## Elastic constant C44, elastic constant C12, mean nearest-neighbour distance and density of crystals that contain silver

The table lists 18 crystals that contain silver with their elastic constant C44, elastic constant C12, mean nearest-neighbour distance and density. Every value comes from my SevenNet-l3i5 calculations in SevenNet 0.13.0.

\begin{tabular}{lrrrr}
\hline
crystal & C44 (GPa) & C12 (GPa) & mean nearest-neighbour distance (Å) & density (g/cm³) \\
\hline
Ag2Au7 (P-31m) & 9.79 & 120.6 & 2.92 & 16.266 \\
MnAg3 (Cu3Au type) & 32.71 & 92.4 & 2.90 & 9.094 \\
AlAgTe2 (R-3m) & 4.22 & 33.0 & 2.90 & 6.393 \\
Zr4Ti4ZnAg3 (I4mm) & 35.96 & 70.8 & 2.87 & 6.836 \\
Li3Ag (P6\_3/mmc) & 10.16 & 25.0 & 2.84 & 3.144 \\
LiAg2As (Heusler) & 24.03 & 75.4 & 2.82 & 7.145 \\
AlCuAg2 (I-4m2) & 16.19 & 111.1 & 2.81 & 8.118 \\
AgPd2Sn (R3m) & 8.86 & 128.2 & 2.76 & 10.499 \\
MgAg4Ge (P-6m2) & 0.03 & 76.0 & 2.75 & 7.960 \\
CoAg2Ru (Heusler) & 102.08 & 175.2 & 2.72 & 10.113 \\
AgBiTeO (P4/nmm) & 14.63 & 60.1 & 2.66 & 8.774 \\
Co3Ag3Sn2 (R3m) & 14.09 & 113.3 & 2.65 & 9.648 \\
Zr2GaNi8Ag (R3m) & 42.97 & 160.6 & 2.53 & 8.688 \\
AlCo2Ag2Bi (P3m1) & 6.47 & 71.5 & 2.53 & 8.792 \\
CsAg3O2 (P-3m1) & 2.01 & 24.4 & 2.35 & 5.166 \\
KAgMo2C2 (P-6m2) & 27.25 & 87.7 & 2.34 & 6.200 \\
GaAgO2 (R-3m) & 15.86 & 75.6 & 2.05 & 6.931 \\
Al3GaAg4O8 (R-3m) & 15.78 & 83.1 & 1.99 & 6.309 \\
\hline
\end{tabular}

I get the highest elastic constant C12 for CoAg2Ru (175.2 GPa) and the lowest elastic constant C12 for CsAg3O2 (24.4 GPa). I see a general trend: a higher elastic constant C12 usually comes with a higher density. An exception I noticed is KAgMo2C2: its elastic constant C12 of 87.7 GPa is above the 60.1 GPa of AgBiTeO, but its density, 6.200 g/cm³, is lower than the 8.774 g/cm³ I get for AgBiTeO.